### A comparison of minimum direct gap and volume per atom across crystals that contain nitrogen

For 17 crystals that contain nitrogen, the minimum direct gap and volume per atom were calculated with PBE+D3(BJ), using SIESTA, and the results are collected in the following table.

```
crystal      structure  minimum direct gap (eV)  volume per atom (Å³)
Si2N2O          Cmc2_1                     5.38                11.735
MgSiN2          Pna2_1                     4.62                10.719
AlN           wurtzite                     4.29                10.473
LiAlSi2N4          I-4                     3.59                 9.675
Si3N4            Fd-3m                     3.35                 8.349
AlAgSi2N4          I-4                     2.78                10.615
GaAlN2             R3m                     2.72                11.051
CaGeN2           I-42d                     2.64                13.236
AlGa2N3             R3                     2.55                11.274
HgH4C4N2Cl2       C2/m                     2.52                13.297
Ca2NCl            R-3m                     2.40                18.595
GaN           wurtzite                     1.83                11.655
BaLi4N2       I4_1/amd                     1.12                14.672
In2NCl             R3m                     0.81                22.477
AlGa3In2N6        P3m1                     0.46                12.850
GaInN2              Cm                     0.43                13.753
Al3As2N          I-4m2                     0.30                17.878
```

At the extremes of the table are In2NCl, whose volume per atom of 22.477 Å³ is the largest volume per atom listed, and Si3N4, whose volume per atom of 8.349 Å³ is the smallest volume per atom. As a rule, though with some exceptions, the crystals with a larger minimum direct gap are those with a smaller volume per atom.

Si2N2O departs from this tendency. Its minimum direct gap is larger than that of AlAgSi2N4 (5.38 eV against 2.78 eV), yet its volume per atom is larger (11.735 Å³ against 10.615 Å³). Another such case is that of Ca2NCl and AlGa3In2N6. The minimum direct gap of Ca2NCl, 2.40 eV, is larger than that of AlGa3In2N6, 0.46 eV, whereas the volume per atom of Ca2NCl (18.595 Å³) is larger than that of AlGa3In2N6 (12.850 Å³). Of the crystals in the table, 3 contain chlorine. Their mean volume per atom is 18.123 Å³, while that of the remaining crystals is 11.995 Å³.